Here are 9 point defects in crystals that contain sodium with their maximum gap near the Fermi level and change in volume per atom. The values come from PBEsol calculations run in VASP 6.6.1.

```
crystal    crystal structure                                           defect  max. gap near the Fermi level (eV)  change in volume (%)
NaRhO2                  R-3m                                         14.3% Ca                               1.158                  0.88
NaReO4                I4_1/a                                          12.5% N                               2.068                  0.28
NaPt2Se3              P6_3mc                       As-doped, cell of 24 atoms                               0.280                 −0.14
NaLiY2S4                C2/m                                         12.5% Hf                               1.880                 −2.14
NaF                rock salt                       Ba-doped, cell of 32 atoms                               5.733                 10.46
KNaMg2As2               Pmm2  25% Ge, −1.5% biaxial strain in the (100) plane                               0.953                  0.19
Na3Sb               P6_3/mmc                       Bi-doped, cell of 24 atoms                               0.300                  0.87
NaNbO3                   R3c                                         12.5% Zn                               2.343                 −2.18
NaH                rock salt                       Cd-doped, cell of 32 atoms                               2.120                 −0.36
```

There's no clear trend linking the maximum gap near the Fermi level to the change in volume per atom among these crystals. At the top end for maximum gap near the Fermi level is Ba-doped NaF with 5.733 eV. At the bottom is As-doped NaPt2Se3 with 0.280 eV.